### Crystals that contain aluminium: bulk modulus, shear modulus and density

Using the unnamed code with r2SCAN, the bulk modulus, shear modulus and density were calculated for 8 crystals that contain aluminium. The table shows the results.

| crystal | bulk modulus (GPa) | shear modulus (GPa) | density (g/cm³) |
|---|---|---|---|
| AlGa2In3As3P3 (P31m) | 68.88 | 37.9 | 4.730 |
| AlGaBSb3 (Imm2) | 64.97 | 41.3 | 5.179 |
| ThLuAl6 (P-6m2) | 84.17 | 49.7 | 5.901 |
| AlGaAsN (P222_1) | 112.20 | 60.8 | 4.801 |
| Al2Co (I4/mmm) | 158.19 | 69.9 | 4.987 |
| AlIn2Fe3Co6 (Immm) | 169.82 | 86.1 | 8.593 |
| Al4GaInN6 (Cm) | 194.05 | 109.5 | 4.593 |
| Nb4Al2CN (P-3m1) | 197.09 | 118.3 | 6.586 |

In most cases, a crystal with a higher bulk modulus also has a higher shear modulus. AlGa2In3As3P3 goes against this tendency. Its bulk modulus is higher than that of AlGaBSb3 (68.88 GPa against 64.97 GPa), yet its shear modulus, 37.9 GPa, is lower than the 41.3 GPa of AlGaBSb3. Nb4Al2CN has the highest shear modulus in the table, 118.3 GPa, and AlGa2In3As3P3 the lowest, 37.9 GPa.